**Films that contain cadmium: calculated electron affinity and minimum direct gap**

The following table summarizes the electron affinity and minimum direct gap of 6 films that contain cadmium, as calculated with GPAW 26.7.0 at the HSE06@PBE level. The crystal structures had been relaxed beforehand with LDA.

| crystal | crystal structure | film | electron affinity (eV) | minimum direct gap (eV) |
|---|---|---|---|---|
| SrCd2Sn3O9(0001) | – | 15 Å, Sr at the surface | 1.13 | 3.227 |
| MgCdTe2(11-20) | P3m1 | 6.8 Å | 3.04 | 2.990 |
| MgCdS2(11-20) | P3m1 | 8.1 Å | 3.41 | 3.599 |
| CdTe(10-10) | wurtzite | 11.8 Å | 3.58 | 2.025 |
| Cd2SeS(100) | Pmn2_1 | 6.3 Å | 3.69 | 2.807 |
| MgCd3O4(10-10) | – | 12 Å, Mg at the surface | 4.68 | 1.575 |

- Among the crystals considered, MgCdS2(11-20) has the largest minimum direct gap, at 3.599 eV, while the smallest minimum direct gap, 1.575 eV, is obtained for MgCd3O4(10-10).
- A larger minimum direct gap is generally accompanied by a smaller electron affinity, although the trend is not strict.
- This tendency does not hold for MgCdS2(11-20) and SrCd2Sn3O9(0001). Although MgCdS2(11-20) has the larger minimum direct gap of the two (3.599 eV against 3.227 eV), its electron affinity, 3.41 eV, is larger than that of SrCd2Sn3O9(0001), 1.13 eV.